Calculated net spin moments per atom of crystals of four elements

GPAW 26.7.0 calculations at the r2SCAN level were carried out for 10 crystals of four elements, and the resulting net spin moments per atom are tabulated below. The crystal structures were relaxed beforehand with PBEsol. The column of mean atomic masses is taken from the formulas and does not stem from the calculations.

```
crystal	structure	mean atomic mass (u)	net moment per atom (μB)
CsRbMnF6	F-43m	43.03	0.333
BaZrFe2O6	R3	43.62	0.000
Fe5Co2NiPt2	P4/mmm	84.59	1.970
Li2MnSiO4	I-42m	20.11	0.000
MnAlCdCu	P4mm	64.47	0.781
CrFeCoAg	F-43m	68.66	2.074
Fe2Co2NiPd	P3m1	65.78	1.729
MnCu2SnSe4	I-42m	77.08	0.615
CsVMo2O8	P-3m1	41.98	0.167
CoNi2Cu2Rh	Pmm2	67.72	0.703
```

The mean atomic mass is mostly higher where the net spin moment per atom is larger. Against this trend, the mean atomic mass of Fe2Co2NiPd (65.78 u) is lower than that of MnCu2SnSe4 (77.08 u), even though the net spin moment per atom of Fe2Co2NiPd (1.729 μB) is larger than that of MnCu2SnSe4 (0.615 μB). For the 4 crystals that contain cobalt, the net spin moment per atom averages 1.619 μB, whereas the remaining crystals average 0.316 μB.